The table lists the Poisson's ratio, longitudinal speed of sound and mean nearest-neighbour distance of 15 crystals that contain mercury, which we calculate with Stillinger-Weber in LAMMPS 22 Jul 2025. Unlike the other columns, the mean atomic mass results from the formula alone.

\begin{tabular}{lrrrr}
\hline
crystal & Poisson's ratio & longitudinal speed of sound (km/s) & mean atomic mass (u) & mean nearest-neighbour distance (Å) \\
\hline
Zn3CdHg2S6 (P1) & 0.3406 & 4.309 & 75.2 & 2.39 \\
ZnCdHg2SeS3 (Pmm2) & 0.3342 & 3.840 & 94.3 & 2.46 \\
CdHg4S5 (I-4m2) & 0.3209 & 3.809 & 107.5 & 2.53 \\
HgS (zinc blende) & 0.3421 & 3.622 & 116.3 & 2.54 \\
Cd4Hg2Te3Se3 (P3m1) & 0.3035 & 3.377 & 122.5 & 2.67 \\
ZnCd2Hg3Te3Se3 (Cm) & 0.3195 & 3.330 & 126.0 & 2.64 \\
Cd2HgTe2Se (I-4m2) & 0.3054 & 3.320 & 126.6 & 2.72 \\
Hg2SeS (R3m) & 0.3401 & 3.313 & 128.1 & 2.56 \\
Cd4HgTe5 (I-4) & 0.3081 & 3.273 & 128.8 & 2.80 \\
Zn2Hg6Te6SeS (R3m) & 0.3467 & 3.052 & 138.2 & 2.59 \\
Hg4TeSe3 (P3m1) & 0.3433 & 2.929 & 145.9 & 2.65 \\
Hg4Te3S (Pmm2) & 0.3560 & 2.888 & 152.2 & 2.67 \\
Hg8Te6SeS (Pmm2) & 0.3507 & 2.831 & 155.1 & 2.69 \\
Hg4Te3Se (P-4m2) & 0.3462 & 2.819 & 158.0 & 2.74 \\
HgTe (zinc blende) & 0.3469 & 2.759 & 164.1 & 2.80 \\
\hline
\end{tabular}

The table shows a tendency for the mean nearest-neighbour distance to increase with the mean atomic mass. Hg4TeSe3 departs from this tendency. Its mean atomic mass is higher than that of Cd2HgTe2Se (145.9 u against 126.6 u), but its mean nearest-neighbour distance is smaller (2.65 Å against 2.72 Å).